Calculated defect formation energy and maximum shift of a host atom of carbon vacancies

7 carbon vacancies listed. Their defect formation energy and maximum shift of a host atom were calculated with PBE, run in VASP.

```
crystal  crystal structure                                      defect  defect formation energy (eV)  max. shift of a host atom (Å)
Zr2CS             P6_3/mmc                 C vacancy, cell of 31 atoms                          3.06                           0.08
HfTaAlC              P-3m1  C vacancy (next to 6 Hf), cell of 31 atoms                          2.98                           0.06
SiC                   Imm2   C vacancy (site 2 of 3), cell of 29 atoms                          2.55                           0.33
LaC2                I4/mmm                 C vacancy, cell of 23 atoms                          0.89                           0.30
VTlC2                  R3m   C vacancy (3-fold site), cell of 27 atoms                          0.56                           0.39
Si4GeC3              P-43m                 C vacancy, cell of 31 atoms                         -0.84                           0.42
In2TeC                 R3m                 C vacancy, cell of 27 atoms                         -1.67                           0.89
```

Defect formation energy runs from -1.67 eV for the C vacancy in In2TeC up to 3.06 eV for the C vacancy in Zr2CS. Most crystals here follow one pattern. The larger the maximum shift of a host atom, the lower the defect formation energy. A few break it. Compare the C vacancy in Zr2CS and the C vacancy in HfTaAlC. The C vacancy in Zr2CS has the larger maximum shift of a host atom, 0.08 Å against 0.06 Å. But its defect formation energy is higher, 3.06 eV against 2.98 eV. The defect energies use the pure elements as the source and sink of atoms. All defects are neutral.